# Calculated band gap and mean nearest-neighbour distance of sheets that contain bismuth

rev-vdW-DF2 calculations in CP2K give the band gap and mean nearest-neighbour distance shown below for 13 sheets that contain bismuth.

```
crystal,form,band gap (eV),mean nearest-neighbour distance (Å)
BiSBr,single layer,1.60,2.873
ScGeBiTe4,single layer,0.96,2.991
PbBi2Se4,single layer,0.93,2.984
BiSbS3,single layer,0.85,2.687
SnBiSbTe4,single layer,0.75,3.128
BiSbAs2Te3Se3,single layer,0.67,2.801
Bi2TeSe2,3 layers,0.54,2.995
BiSbSe3,2 layers,0.40,2.907
TaBiSe4,single layer,0.00,2.648
InGeBiTe4,single layer,0.00,2.991
GeBi2Te4,2 layers,0.00,3.067
GaGeBiTe4,single layer,0.00,2.931
Ta2BiSbSe8,single layer,0.00,2.647
```

PbBi2Se4 and InGeBiTe4 have nearly the same mean nearest-neighbour distance (2.984 Å, 2.991 Å) but clearly different band gaps (0.93 eV, 0.00 eV). No clear link between the mean nearest-neighbour distance and the band gap appears here.